Below, 10 point defects in crystals that contain silicon with their maximum atomic spin moment and gap between filled and empty levels, each value calculated at the SCAN level in VASP. The structures had been relaxed with r2SCAN beforehand.

| crystal | crystal structure | defect | max. spin moment of an atom (μB) | gap between filled and empty levels (eV) |
|---|---|---|---|---|
| SiS2 | I-42d | Ni-doped, cell of 24 atoms | 0.98 | 0.5 |
| SnSiO4 | P-42_1m | Si vacancy, cell of 23 atoms | 0.62 | 0.0 |
| Mg2SiO4 | Cmc2_1 | B-doped, cell of 42 atoms | 0.55 | 1.4 |
| Si5GeN8 | Cc | Si vacancy (site 3 of 5), cell of 27 atoms | 0.43 | 0.0 |
| Si3Ge3N8 | P-6 | C-doped, cell of 28 atoms | 0.40 | 1.4 |
| SiGeN2O | P2_1 | 25% As | 0.39 | 1.2 |
| SiO2 | C2 | H interstitial, cell of 25 atoms | 0.38 | 4.8 |
| HfSiO4 | I4_1/amd | Br-doped, cell of 36 atoms | 0.24 | 1.7 |
| ZrSiC2 | P3m1 | C vacancy (next to 4 Zr), cell of 31 atoms | 0.23 | 0.0 |
| Na2CdSiO4 | C222_1 | Ga-doped, cell of 32 atoms | 0.16 | 0.0 |

I see no consistent connection between maximum atomic spin moment and gap between filled and empty levels in these data.